## The gap between filled and empty levels and maximum atomic spin moment of point defects in crystals that contain scandium

This table contains the gap between filled and empty levels and maximum atomic spin moment of 6 point defects in crystals that contain scandium. All values were obtained from calculations with AM05 in VASP 6.6.1. Prior to these calculations, the crystal structures were relaxed with r2SCAN.

```
crystal     crystal structure                        defect  gap between filled and empty levels (eV)  max. spin moment of an atom (μB)
ScTaO4                   P2/c    Ca-doped, cell of 24 atoms                                     0.000                              0.13
ScInO3                    R-3  Sc vacancy, cell of 39 atoms                                     0.000                              0.46
YScInN3                    Cm     C-doped, cell of 24 atoms                                     0.000                              0.20
Sc3GaO6                   R-3    Pb-doped, cell of 40 atoms                                     0.140                              0.25
Sc3Al2GaN6                 R3  Sc vacancy, cell of 23 atoms                                     0.199                              0.49
Sc2SiGeO7                  Cm                       14.3% N                                     0.264                              0.53
```

As a general tendency, rather than a rule, the crystals with a larger gap between filled and empty levels are also those with a larger maximum atomic spin moment. Compared with the Sc vacancy in ScInO3, Pb-doped Sc3GaO6 has the larger gap between filled and empty levels (0.140 eV against 0.000 eV) and nevertheless the smaller maximum atomic spin moment (0.25 μB against 0.46 μB), contrary to the tendency.